### Computed elastic constant C44 and Poisson's ratio for crystals that contain copper

Calculations with EAM in LAMMPS gave the elastic constant C44 and Poisson's ratio of 17 crystals that contain copper, which are listed in the table.

```
crystal,structure,C44 (GPa),Poisson's ratio
AlCuPt,half-Heusler,2,0.474
Cu7Au,P-6m2,20,0.390
Al2Cu4Pt,R3m,31,0.356
TiCu,P3m1,36,0.355
NiCu2Ag,I-4m2,40,0.415
Co5Cu3,P-6m2,47,0.334
CuAg3,I4/mmm,55,0.362
CuAg,P4/mmm,58,0.349
FeCu,P4/mmm,68,0.373
FeCu3,P4/mmm,70,0.360
Ti4NiCu5,P4/mmm,81,0.367
CoCu2,I4/mmm,84,0.308
Cu8Pt,I4/mmm,87,0.310
CoNiCu2,P4mm,93,0.298
Ni3Cu4,I4/mmm,95,0.325
Co7Cu,P4/mmm,97,0.338
NiCu,P4/mmm,107,0.281
```

Of all entries, NiCu gave the highest elastic constant C44 (107 GPa) and AlCuPt the lowest (2 GPa). The elastic constant C44 mostly fell as the Poisson's ratio rose across the table.

An exception appeared between FeCu and TiCu. The Poisson's ratio was 0.373 for FeCu and 0.355 for TiCu, but the elastic constant C44 was 68 GPa and 36 GPa, so the elastic constant C44 of FeCu was higher. Ti4NiCu5 and Co5Cu3 formed a further exception. Ti4NiCu5 had the higher Poisson's ratio (0.367 against 0.334), yet its elastic constant C44 was higher (81 GPa against 47 GPa). The 5 crystals that contain nickel had a mean elastic constant C44 of 83 GPa. The others had a mean of 55 GPa. Co5Cu3 and Co7Cu had nearly the same Poisson's ratio (0.334 and 0.338) but clearly different elastic constants C44 (47 GPa and 97 GPa).